Effective hole mass and minimum direct gap for a set of crystals of four elements

Listed below are the calculated effective hole mass and minimum direct gap of 10 crystals of four elements. The calculations were done with PBEsol in VASP. Before these calculations, the structures were relaxed with a different method, PBE. The mean atomic mass in the table is not a result of the calculations. It follows directly from the chemical formula.

```
crystal	structure	mean atomic mass (u)	hole mass (mₑ)	minimum direct gap (eV)
Zr3Hf3Si2O16	C2	46.72	2.286	4.11
Li2TaAsO6	R3	36.57	2.165	3.12
SrHfAl2O6	P4/mmm	41.61	1.855	2.67
VBi2AsO8	I-4	55.98	1.190	2.39
Mg2SiSnN4	I-4	31.43	1.070	2.27
MgZn3CdS5	R3m	49.32	0.506	1.45
MgZn5Pb2Te8	P3m1	111.65	0.511	1.07
Cs2Ge2Br3Cl3	P-4m2	75.71	0.086	0.80
Lu4ZrSe4O4	C2/m	90.08	0.421	0.66
BaTiH2S2	Pmm2	41.89	0.288	0.60
```

The effective hole mass is largest for Zr3Hf3Si2O16 (2.286 mₑ) and smallest for Cs2Ge2Br3Cl3 (0.086 mₑ). Looking down the table, one sees that the minimum direct gap mostly follows the effective hole mass: crystals with a larger effective hole mass usually have a larger minimum direct gap. MgZn5Pb2Te8 is an exception to this trend: its effective hole mass is larger than that of MgZn3CdS5 (0.511 mₑ against 0.506 mₑ), yet its minimum direct gap is smaller (1.07 eV against 1.45 eV).